# Values of formation energy, elastic constant C33 and minimum optical phonon frequency in crystals of space group R32

For 9 crystals of space group R32, the formation energy, elastic constant C33 and minimum optical phonon frequency given below were calculated with MACE-MPA-0 using MACE.

| crystal | formation energy (eV/atom) | C33 (GPa) | min. optical phonon at Γ (cm⁻¹) |
|---|---|---|---|
| Nb3CN2 | −0.7345 | 694 | 206.8 |
| PtMo2 | −0.1500 | 434 | 89.4 |
| SnSiO3 | −1.7749 | 279 | −65.1 |
| NdAl2BO6 | −2.6976 | 267 | −71.3 |
| CuSnO3 | −1.2243 | 233 | 90.4 |
| LiAgSb2O6 | −1.4012 | 225 | −173.5 |
| Lu2YAlO6 | −3.3875 | 140 | −169.0 |
| AlGaSe3 | −0.5708 | 115 | 43.6 |
| Pd3Se2 | −0.2516 | 114 | 83.6 |

Nb3CN2 shows the highest minimum optical phonon frequency in the table (206.8 cm⁻¹), while LiAgSb2O6 shows the lowest minimum optical phonon frequency (−173.5 cm⁻¹). The minimum optical phonon frequency and the formation energy tend to rise together in this table.

Take Nb3CN2 and PtMo2. The minimum optical phonon frequency of Nb3CN2 is higher, 206.8 cm⁻¹ against 89.4 cm⁻¹, but its formation energy, −0.7345 eV/atom, is lower than that of PtMo2, −0.1500 eV/atom. Averaged over the 5 crystals that contain oxygen, the minimum optical phonon frequency is −77.7 cm⁻¹, compared with 105.9 cm⁻¹ for the remaining entries. Following common practice, the table gives imaginary phonon frequencies as negative numbers. A structure with such a frequency is not stable in the form shown.